Volume per atom and density of elemental crystals

The table lists volume per atom and density for 11 elemental crystals. All values were calculated with SCAN in JDFTx.

| crystal | structure | volume per atom (Å³) | density (g/cm³) |
|---|---|---|---|
| Pt | bcc | 15.35 | 21.1 |
| Pd | bcc | 14.77 | 12.0 |
| Pb | bcc | 29.13 | 11.8 |
| Mo | bcc | 15.49 | 10.3 |
| Nb | fcc | 18.56 | 8.3 |
| Zn | bcc | 14.53 | 7.5 |
| Te | R-3m | 30.15 | 7.0 |
| Ga | Pm-3m | 17.89 | 6.5 |
| Ti | fcc | 17.38 | 4.6 |
| Al | bcc | 16.91 | 2.6 |
| Be | hcp | 7.98 | 1.9 |

No clear trend links density to volume per atom in this set. Density equals mean atomic mass over volume per atom. In units of u and Å³, the factor 1.6605 converts the ratio to g/cm³. Close in density, at 12.0 g/cm³ and 11.8 g/cm³, the crystals Pd and Pb are far apart in volume per atom, at 14.77 Å³ and 29.13 Å³. The largest volume per atom in the table belongs to Te, at 30.15 Å³, and the smallest to Be, at 7.98 Å³.